### Films with (10-10) faces that contain indium: mean nearest-neighbour distance and surface energy

7 films with (10-10) faces that contain indium, each with its mean nearest-neighbour distance and surface energy. The numbers come from my PET-OMat-S calculations in UPET 0.3.1.

```
crystal             crystal structure    film  mean nearest-neighbour distance (Å)  surface energy (J/m²)
Y2In(10-10)                  P6_3/mmc  13.8 Å                               3.1707                  1.007
MnInCu4(10-10)                 P6_3mc  12.7 Å                               2.5549                  1.218
InN(10-10)                   wurtzite  12.4 Å                               2.1361                  1.194
Mn3Ga2InNi6(10-10)              P-3m1  10.8 Å                               2.4447                  1.726
InAs(10-10)                  wurtzite   3.7 Å                               2.6396                  0.346
Ga5InN6(10-10)                   P31m  14.6 Å                               1.9513                  1.558
InNi3(10-10)                 P6_3/mmc   9.1 Å                               2.4917                  1.283
```

Crystals with a higher surface energy mostly have a smaller mean nearest-neighbour distance. InNi3(10-10) and InN(10-10) go against this. InNi3(10-10) has the higher surface energy (1.283 J/m² against 1.194 J/m²), yet its mean nearest-neighbour distance is larger: 2.4917 Å against 2.1361 Å. The mean nearest-neighbour distance is largest for Y2In(10-10), with 3.1707 Å, and smallest for Ga5InN6(10-10), with 1.9513 Å.